Using GPAW, I obtained the mean nearest-neighbour distances of 8 crystals that contain tin at the PBEsol level. These calculated values are listed in the table. The mean atomic mass follows from the formula and does not depend on the calculations.

```
crystal       structure  mean nearest-neighbour distance (Å)  mean atomic mass (u)
GeSnO4             Pnc2                                1.906                    43
Mg4ZrSnO8          P2/m                                2.039                    31
NbSi2Sn2PbC2         Pm                                2.207                    77
Si4Ge5Sn           Imm2                                2.422                    59
Si2Sn                Cm                                2.459                    58
ZrSnSe2S2            Cm                                2.570                    72
SiSn3             P-6m2                                2.640                    96
Si4Sn5Pb7          P3m1                                2.724                   135
```

On the whole, the mean nearest-neighbour distance rises with the mean atomic mass: where the mean atomic mass is higher, the mean nearest-neighbour distance is mostly larger too. The trend breaks down for NbSi2Sn2PbC2 relative to Si2Sn. Its mean atomic mass is higher, at 77 u against 58 u, but its mean nearest-neighbour distance is smaller, at 2.207 Å against 2.459 Å. Of the crystals in the table, Si4Sn5Pb7 has the largest mean nearest-neighbour distance, 2.724 Å, and GeSnO4 has the smallest, 1.906 Å.